This table covers 18 crystals of two elements. It shows volume per atom, band gap and elastic constant C44. Each value is an MS2 result from GPAW 26.7.0.

```
crystal     structure  volume per atom (Å³)  band gap (eV)  C44 (GPa)
CdTe         wurtzite                  34.2            1.1       11.6
PbTe        rock salt                  33.3            0.6       15.0
PbSe        rock salt                  28.7            0.3       17.2
GaSb      zinc blende                  28.5            0.4       41.8
CdSe         wurtzite                  28.5            1.0       12.5
PbS         rock salt                  26.2            0.4       19.4
Mg2Sn    antifluorite                  25.8            0.0       29.9
InP       zinc blende                  25.6            1.0       44.4
LaS         rock salt                  25.2            0.0       23.0
CeS         rock salt                  22.5            0.0       26.1
Mg2Ge    antifluorite                  21.5            0.2       45.6
AgCl        rock salt                  21.2            1.2        4.1
GeS         rock salt                  19.5            0.0       34.7
BAs          wurtzite                  13.6            1.5      115.6
NbC         rock salt                  11.1            0.0      178.2
TaC         rock salt                  11.0            0.0      182.7
ZnO         rock salt                   9.7            0.9       82.9
MgO         rock salt                   9.3            5.2      148.9
```

Of all the crystals here, TaC has the highest elastic constant C44. Its value is 182.7 GPa. The lowest elastic constant C44 is that of AgCl, 4.1 GPa. There is a tendency here. Crystals with a larger volume per atom mostly show a lower elastic constant C44. One exception is GaSb compared with AgCl. The volume per atom of GaSb is larger (28.5 Å³ against 21.2 Å³). Its elastic constant C44, 41.8 GPa, is still higher than the 4.1 GPa of AgCl. Consider the series PbS 19.4 GPa, PbSe 17.2 GPa, PbTe 15.0 GPa. One element moves down a group, and the elastic constant C44 decreases each time.